**Crystals of space group I4/mmm compared by density and volume per atom**

For 13 crystals of space group I4/mmm we tabulate the density and volume per atom. These are computed results, obtained with PBE using VASP. The column of mean atomic masses needs no calculation, since it comes straight from the formula.

```
crystal   density (g/cm³)  volume per atom (Å³)  mean atomic mass (u)
CsN2                 3.19                  27.9                  53.6
Ge2Sb3O              5.88                  24.8                  87.8
Ge3Se                5.95                  20.7                  74.2
AgOs2               14.74                  18.3                 162.8
SiGe2                5.27                  18.2                  57.8
Cd3N2                6.71                  18.1                  73.0
Au7Pt9              19.78                  16.4                 195.9
LuRu2Si2             8.78                  16.4                  86.7
SrAlO4               3.81                  13.0                  29.8
W2BiN4              12.71                  11.8                  90.4
Be2HgN2              8.13                  10.1                  49.3
RhC3                 6.67                   8.6                  34.7
MoH6                 3.60                   6.7                  14.6
```

The density and the mean atomic mass tend to rise together: a higher density mostly goes with a higher mean atomic mass. Compare Be2HgN2 with Ge2Sb3O. The density is 8.13 g/cm³ for Be2HgN2 and 5.88 g/cm³ for Ge2Sb3O, so Be2HgN2 has the higher density, but its mean atomic mass is lower: 49.3 u against 87.8 u. Why is Ge2Sb3O less dense than Be2HgN2 when its atoms are heavier? Because each atom occupies more space, 24.8 Å³ against 10.1 Å³. As density is mean atomic mass over volume per atom, that settles it. The density ranges from 3.19 g/cm³ for CsN2 up to 19.78 g/cm³ for Au7Pt9.